The following table gives the maximum zone-centre phonon frequency without LO shift, density of states near the Fermi level and mean nearest-neighbour distance of 7 crystals that contain phosphorus, as calculated in SIESTA with PW91.

```
crystal  structure  max. phonon at Γ, no LO shift (cm⁻¹)  DOS within 0.2 eV of the Fermi level (states/eV per atom)  mean nearest-neighbour distance (Å)
TaPF          Cmmm                                   457                                                        0.4                               2.2995
WP         WC type                                   390                                                        0.4                               2.4774
NbP        WC type                                   359                                                        0.3                               2.5529
TaP        WC type                                   358                                                        0.2                               2.5444
InAuP2       P-4m2                                   334                                                        0.2                               2.4879
Sc2PCl3     P4/mmm                                   269                                                        0.4                               2.5409
In2AsP        R-3m                                   193                                                        0.6                               2.8234
```

The maximum zone-centre phonon frequency without LO shift and the mean nearest-neighbour distance mostly move in opposite directions. A crystal with a higher maximum zone-centre phonon frequency without LO shift usually has a smaller mean nearest-neighbour distance. Comparing NbP with InAuP2 shows an exception. The maximum zone-centre phonon frequency without LO shift of NbP is higher (359 cm⁻¹ against 334 cm⁻¹), while its mean nearest-neighbour distance is larger (2.5529 Å against 2.4879 Å).